For 7 crystals that contain tin, the shear modulus, elastic constant C44 and bulk modulus given below were calculated with PET-OMat-S using UPET 0.3.1.

| crystal | shear modulus (GPa) | C44 (GPa) | bulk modulus (GPa) |
|---|---|---|---|
| SnPbSeO2 (P4/mmm) | 45.6 | 23.94 | 84.99 |
| Si3Sn (P-4m2) | 42.3 | 52.78 | 69.35 |
| Mn5Sn3 (P6_3/mcm) | 29.8 | 22.80 | 61.00 |
| CeSn3 (Cu3Au type) | 29.4 | 40.45 | 58.72 |
| Sn3PbS4 (Pm-3m) | 25.6 | 14.16 | 54.85 |
| Zn2SnTe2Se (P-3m1) | 19.9 | 20.89 | 50.98 |
| SnSeS (R3m) | 23.8 | 22.00 | 34.78 |

The highest shear modulus belongs to SnPbSeO2, at 45.6 GPa. The lowest belongs to Zn2SnTe2Se, at 19.9 GPa. The shear modulus and the bulk modulus tend to rise together: a higher shear modulus usually means a higher bulk modulus. SnSeS and Zn2SnTe2Se go against this tendency: SnSeS has the higher shear modulus (23.8 GPa against 19.9 GPa), yet its bulk modulus, 34.78 GPa, is lower than that of Zn2SnTe2Se, 50.98 GPa.